### Films that contain lead: work function, band gap, mean nearest-neighbour distance and surface energy

The 8 films that contain lead in the following table were each treated with r2SCAN in VASP 6.6.1, and the table shows the calculated work function, band gap, mean nearest-neighbour distance and surface energy.

| crystal | crystal structure | film | work function (eV) | band gap (eV) | mean nearest-neighbour distance (Å) | surface energy (J/m²) |
|---|---|---|---|---|---|---|
| Y2Pd2Pb(100) | P4/mbm | 3.9 Å | 3.48 | 0.0 | 2.85 | 1.278 |
| Lu2Pd2Pb(100) | P4/mbm | 11.5 Å | 3.23 | 0.0 | 2.83 | 1.228 |
| GePbC(11-20) | P-3m1 | 7.7 Å | 4.33 | 0.0 | 2.01 | 0.885 |
| RhPb2(101) | I4/mcm | 11.0 Å | 4.03 | 0.0 | 2.79 | 0.596 |
| Mg2Pb(10-10) | CdI2 type | 5.9 Å | 3.48 | 0.0 | 2.96 | 0.517 |
| Pb3TeSe2(010) | C2/c | 6.6 Å | 4.54 | 0.0 | 3.04 | 0.511 |
| SnPb2Te2Se(11-20) | P-3m1 | 6.6 Å | 4.30 | 0.0 | 3.04 | 0.496 |
| K2PbPCl(100) | Cmmm | 6.5 Å | 2.46 | 0.0 | 2.98 | 0.061 |

The mean nearest-neighbour distance and the surface energy broadly move in opposite directions. A crystal with a larger mean nearest-neighbour distance will usually have a lower surface energy, though not always. Compare Y2Pd2Pb(100) with GePbC(11-20): Y2Pd2Pb(100) has the larger mean nearest-neighbour distance (2.85 Å against 2.01 Å) but the higher surface energy (1.278 J/m² against 0.885 J/m²). With a mean nearest-neighbour distance of 2.83 Å, Lu2Pd2Pb(100) is very close to RhPb2(101) (2.79 Å), but the surface energy differs markedly between the two (1.228 J/m² against 0.596 J/m²).